**Table of mean nearest-neighbour distance and band gap for films with (110) faces**

The mean nearest-neighbour distance and band gap below were calculated for 9 films with (110) faces with r2SCAN, using GPAW.

| crystal | crystal structure | film | mean nearest-neighbour distance (Å) | band gap (eV) |
|---|---|---|---|---|
| Rb2SiF6(110) | Fm-3m | 9.2 Å | 1.97 | 7.61 |
| CsCl(110) | CsCl type | 11.2 Å | 3.54 | 5.15 |
| SrTe(110) | rock salt | 11.9 Å | 3.28 | 1.82 |
| AlP(110) | zinc blende | 7.8 Å | 2.33 | 1.82 |
| AlAs(110) | zinc blende | 10.0 Å | 2.44 | 1.18 |
| NaBi(110) | P4/mmm | 4.8 Å | 3.21 | 0.00 |
| SnSe(110) | rock salt | 10.5 Å | 2.87 | 0.00 |
| CoNiSiGe(110) | Pmm2 | 4.4 Å | 2.33 | 0.00 |
| Ti2AlCu(110) | Pmmm | 6.9 Å | 2.66 | 0.00 |

The mean nearest-neighbour distance ranges from 1.97 Å for Rb2SiF6(110) to 3.54 Å for CsCl(110). Across these crystals, mean nearest-neighbour distance and band gap do not follow each other in any clear way.